The following table holds calculated density and elastic constant C12 for 16 crystals of three elements. SevenNet was used with SevenNet-l3i5 for all of them.

\begin{tabular}{lrr}
\hline
crystal & density (g/cm³) & C12 (GPa) \\
\hline
Fe2IrSn (F-43m) & 12.031 & 212 \\
Pd2BC2 (I4/mmm) & 7.500 & 181 \\
MnNi6Pt (P4/mmm) & 10.890 & 162 \\
MnFe2Ni9 (P-3m1) & 8.676 & 137 \\
Al3Cu3Ru2 (P-6m2) & 6.697 & 127 \\
TiSnN2 (R-3m) & 6.426 & 115 \\
Y3TiN4 (Pm-3m) & 5.654 & 114 \\
Al2Cu2Rh (R3m) & 6.830 & 111 \\
TiMoC (P3m1) & 6.795 & 108 \\
SnSb2O6 (R3) & 5.409 & 51 \\
La3SnO (Pm-3m) & 7.030 & 49 \\
TaGe3Sn4 (P3m1) & 6.133 & 39 \\
Ba2CuTe3 (P-6) & 4.132 & 39 \\
CsAg3O2 (P-3m1) & 5.166 & 24 \\
CdPbTe2 (R3m) & 5.698 & 22 \\
TaTeF2 (P4/mmm) & 6.288 & 11 \\
\hline
\end{tabular}

The density ranges from 4.132 g/cm³ for Ba2CuTe3 to 12.031 g/cm³ for Fe2IrSn. Crystals with a higher elastic constant C12 mostly have a higher density as well. The tendency does not hold for TiSnN2 and La3SnO. The elastic constant C12 of TiSnN2 is 115 GPa, that of La3SnO is 49 GPa. The density of TiSnN2 is 6.426 g/cm³, that of La3SnO is 7.030 g/cm³, so it is lower for TiSnN2. Group the crystals by whether they contain tellurium. There are 3 that do, with a mean density of 5.373 g/cm³. The others have a mean density of 7.326 g/cm³.